### Crystals that contain nitrogen: density of states near the Fermi level, density and formation energy

For 13 crystals that contain nitrogen, the table gives the density of states near the Fermi level, density and formation energy that VASP yields at the PBEsol level. We derive the mean atomic mass from the formula, not from the calculations.

| crystal | structure | DOS within 0.2 eV of the Fermi level (states/eV per atom) | density (g/cm³) | formation energy (eV/atom) | mean atomic mass (u) |
|---|---|---|---|---|---|
| HfCrN2 | Pmm2 | 0.22 | 11.0 | -1.09 | 65 |
| Sc3N2 | R-3m | 0.59 | 3.9 | -1.68 | 33 |
| ZrNb3C2N2 | P3m1 | 0.39 | 7.9 | -1.07 | 53 |
| TaNbCN | Pm | 0.53 | 11.4 | -0.83 | 75 |
| Mg4VN4 | P-43m | 0.32 | 3.1 | -0.42 | 23 |
| B2AsN | R3m | 0.06 | 4.7 | 0.06 | 28 |
| TaNbCN | R3m | 0.30 | 11.5 | -0.95 | 75 |
| Ti4CN | Cmmm | 0.57 | 4.8 | -1.10 | 36 |
| ZrTa2NbN4 | P2/m | 0.39 | 11.6 | -1.35 | 75 |
| Ti2CrN3 | P-3m1 | 0.48 | 5.8 | -1.49 | 32 |
| HfNbRuN3 | P3m1 | 0.34 | 11.1 | -0.94 | 69 |
| HfV3N4 | R-3m | 0.70 | 8.7 | -1.34 | 48 |
| HfMo3N4 | C2/m | 0.37 | 10.6 | -0.89 | 65 |

Where the mean atomic mass is higher, the density is usually higher too. An exception is Sc3N2, whose mean atomic mass of 33 u is higher than that of B2AsN (28 u), while its density, 3.9 g/cm³, is lower than that of B2AsN, 4.7 g/cm³. The larger volume per atom of Sc3N2 explains why it is less dense than B2AsN despite its heavier atoms: the volume per atom is 13.98 Å³ for Sc3N2 and 9.69 Å³ for B2AsN. The 3 crystals that contain tantalum have a mean density of 11.5 g/cm³, the others one of 7.2 g/cm³.